Properties of crystals of space group R3 that contain oxygen: effective electron mass and band gap

Listed here are 10 crystals of space group R3 that contain oxygen with their effective electron mass and band gap. The values were calculated with RPBE, using GPAW. All structures used here had first been relaxed with PBE. Mean atomic masses are derived from the formulae, not from the calculations.

| crystal | electron mass (mₑ) | mean atomic mass (u) | band gap (eV) |
|---|---|---|---|
| MgTeO | 0.5 | 56.0 | 0.42 |
| Na2TaNbO6 | 0.7 | 41.6 | 2.75 |
| LuAlBi2O6 | 1.1 | 71.6 | 2.97 |
| NaLiTaNbO6 | 1.4 | 40.0 | 3.23 |
| YAl2InO6 | 0.4 | 35.4 | 3.34 |
| Mg2TiSiO6 | 2.2 | 22.1 | 3.45 |
| Mg2SiSnO6 | 0.4 | 29.1 | 3.51 |
| Mg2SiGeO6 | 0.4 | 24.5 | 4.53 |
| Mg2ZrSiO6 | 1.1 | 26.4 | 4.75 |
| Mg2HfSiO6 | 0.6 | 35.1 | 5.00 |

The band gap and the effective electron mass show no clear relation in this table. Mg2TiSiO6 and Mg2SiSnO6 have almost the same band gap (3.45 eV and 3.51 eV), but their effective electron masses differ clearly: 2.2 mₑ against 0.4 mₑ. For Mg2TiSiO6 2.2 mₑ, Mg2ZrSiO6 1.1 mₑ, Mg2HfSiO6 0.6 mₑ, where one element moves down its group, the effective electron mass diminishes throughout. Measured band gaps are usually larger than those obtained with RPBE.